Crystals of three elements compared by densities of states near the Fermi level

The densities of states near the Fermi level of 18 crystals of three elements were calculated with optB88-vdW, using VASP 6.6.1, and are collected in the table. Before these calculations, the structures were relaxed with PBE. Unlike the other columns, the mean atomic mass comes directly from the formula.

```
crystal    structure  mean atomic mass (u)  DOS within 0.2 eV of the Fermi level (states/eV per atom)
CuSiO3        Pmn2_1                  27.9                                                       0.36
ZrGa6W          C2/m                  86.7                                                       0.36
NaNbO2          R-3m                  37.0                                                       0.36
MgIrSb2          R3m                 115.0                                                       0.59
V3Cr3Ga2        Pmm2                  56.0                                                       1.04
Ti2Co3Ag        R-3m                  63.4                                                       1.62
NiPdGe2       Pmn2_1                  77.6                                                       0.33
ZrTiSi2       Pmn2_1                  48.8                                                       0.31
Ni2SiGe       Pmn2_1                  54.5                                                       0.31
MgIrAs2          R3m                  91.6                                                       0.54
Si3Ge3Sn2         Cm                  67.4                                                       0.04
Pd2SiGe       P2_1/m                  78.4                                                       0.31
NaNbO2          P3m1                  37.0                                                       0.52
LiTiO2      I4_1/amd                  21.7                                                       0.32
MnAl4Cu         I422                  37.7                                                       0.40
LaAlPb        I4_1md                 124.4                                                       0.49
ZrV2N3        I4/mmm                  39.2                                                       0.69
TiPdSi2       Pmn2_1                  52.6                                                       0.44
```

No clear link between the density of states near the Fermi level and the mean atomic mass can be seen here. The mean density of states near the Fermi level is 0.25 states/eV per atom over the 4 crystals that contain germanium and 0.57 states/eV per atom over the remainder.